Calculated mean nearest-neighbour distance and density for crystals that contain copper

The table lists the mean nearest-neighbour distance and density of 10 crystals that contain copper. I calculated all values with PBEsol in VASP 6.6.1.

```
crystal      structure  mean nearest-neighbour distance (Å)  density (g/cm³)
CuP2HO6            R32                                1.700             5.03
Cu2PbO2           C2/c                                1.930             8.34
Cu2GeS3           Imm2                                2.240             4.56
Al8CoNi5Cu2       Cmmm                                2.483             6.05
Al8CuIr2Ru        Cmmm                                2.522             6.36
Ga2Cu3Ag          P3m1                                2.578             8.83
MgCu4Sn          F-43m                                2.600             7.79
Cu3Sn         P6_3/mmc                                2.602             9.26
Cd3Cu5            Pmm2                                2.639             9.29
Cu3Bi            Fm-3m                                2.728            10.62
```

The mean nearest-neighbour distance and the density tend to move together in this set: crystals with a larger mean nearest-neighbour distance usually have a higher density. Al8CoNi5Cu2 does not follow this: its mean nearest-neighbour distance is larger than that of Cu2PbO2 (2.483 Å against 1.930 Å), yet its density is lower (6.05 g/cm³ against 8.34 g/cm³). The density is highest for Cu3Bi (10.62 g/cm³) and lowest for Cu2GeS3 (4.56 g/cm³).